For 8 point defects in crystals that contain bismuth, the defect formation energy, outward shift of the neighbours and maximum shift of a host atom given here were computed with PET-MAD-S 1.6+D3(BJ), using UPET.

| crystal | crystal structure | defect | defect formation energy (eV) | mean outward shift of neighbours (Å) | max. shift of a host atom (Å) |
|---|---|---|---|---|---|
| SrBiS2F | – | S vacancy (5-fold site), sheet, cell of 19 atoms | 2.32 | -0.66 | 0.7 |
| Bi2Sb2Te5S | Cm | Te vacancy (site 1 of 5), cell of 29 atoms | 1.62 | -0.17 | 0.2 |
| Bi3SbTe6 | – | Te vacancy (site 4 of 6), sheet, cell of 19 atoms | 2.09 | -0.16 | 0.3 |
| BiSbTe3 | R3m | Sb-on-Te antisite (next to 3 Bi), cell of 35 atoms | 0.80 | -0.14 | 0.1 |
| Bi3Sb3Te8Se | Cm | Se-on-Te antisite (site 1 of 8), cell of 30 atoms | -0.15 | -0.04 | 0.1 |
| BiSb3Te5Se | R3m | Te-on-Sb antisite (site 1 of 3), cell of 30 atoms | 0.98 | 0.00 | 0.0 |
| BiSbTe2Se | R3m | Bi-on-Sb antisite, cell of 35 atoms | -0.40 | 0.04 | 0.1 |
| Bi2Se3 | Pnma | Se vacancy (site 2 of 3), cell of 39 atoms | 1.02 | 0.17 | 0.3 |

- No crystal here exceeds the Se vacancy in Bi2Se3 in outward shift of the neighbours, and none falls below the S vacancy in SrBiS2F, whose value of -0.66 Å compares with 0.17 Å for the Se vacancy in Bi2Se3.
- Crystals with a larger outward shift of the neighbours tend to have a lower defect formation energy, though the trend is not strict.
- Among the crystals that break the pattern are the Se vacancy in Bi2Se3 and the Se-on-Te antisite in Bi3Sb3Te8Se, where a larger outward shift of the neighbours for the Se vacancy in Bi2Se3 (0.17 Å against -0.04 Å) goes with a higher defect formation energy (1.02 eV against -0.15 eV).
- Separating out the 4 crystals that contain selenium gives a mean outward shift of the neighbours of 0.04 Å for that group and -0.28 Å for the remainder.

All defects are treated as neutral, with energies given for atoms exchanged with the pure elements.